### Notes on minimum direct gap, refractive index and density of crystals that contain fluorine

For 6 crystals that contain fluorine I calculated the minimum direct gap, refractive index and density with PBE, using the unnamed plane-wave code. The results are in the table.

\begin{tabular}{lrrrr}
\hline
crystal & structure & minimum direct gap (eV) & long-wavelength refractive index & density (g/cm³) \\
\hline
Ca3PbF8 & P4/mmm & 4.728 & 1.596 & 4.444 \\
LiAgF2 & Pmn2\_1 & 1.667 & 1.736 & 4.661 \\
CdF2 & P4\_2/mnm & 2.917 & 1.607 & 5.198 \\
InF3 & R-3c & 4.011 & 1.513 & 4.343 \\
ZnF2 & P4\_2/mnm & 3.527 & 1.602 & 4.691 \\
MgF2 & P4\_2/mnm & 6.834 & 1.418 & 3.031 \\
\hline
\end{tabular}

I get the highest refractive index for LiAgF2, at 1.736, and the lowest refractive index for MgF2, at 1.418. On the whole, the minimum direct gap is smaller where the refractive index is higher. I note Ca3PbF8 against InF3 as an exception: the refractive index is 1.596 vs. 1.513, so the refractive index of Ca3PbF8 is higher, while its minimum direct gap, 4.728 eV, is larger than the 4.011 eV I get for InF3.